### Results table: density of states near the Fermi level, formation energy, density and mean nearest-neighbour distance of crystals of space group R-3m

The table below lists the density of states near the Fermi level, formation energy, density and mean nearest-neighbour distance of 11 crystals of space group R-3m, calculated with r2SCAN in VASP.

```
crystal,DOS within 0.2 eV of the Fermi level (states/eV per atom),formation energy (eV/atom),density (g/cm³),mean nearest-neighbour distance (Å)
LiMoO2,0.24,-2.054,6.28,2.070
Nb5CN4,0.40,-1.079,8.14,2.196
HfTiC2,0.13,-1.069,9.17,2.230
Zr2Hf2CN3,0.28,-1.821,10.24,2.283
NiRuGe4,0.44,-0.076,7.77,2.472
HfTaSi2,0.51,-0.335,9.64,2.597
NaCu4Sb2,0.24,-0.131,6.56,2.648
PdPt,1.77,-0.045,16.57,2.766
NbPt,0.74,-0.373,14.60,2.840
TiW,1.39,0.285,11.66,2.848
AlIn4Sb4As,0.58,-0.047,6.64,2.919
```

Mean nearest-neighbour distance ranges from 2.070 Å for LiMoO2 up to 2.919 Å for AlIn4Sb4As. Crystals with a higher formation energy mostly have a larger mean nearest-neighbour distance as well, though not in every case. Compare NiRuGe4 with NbPt. The formation energy of NiRuGe4 is higher (-0.076 eV/atom against -0.373 eV/atom), yet its mean nearest-neighbour distance (2.472 Å) is smaller than that of NbPt (2.840 Å).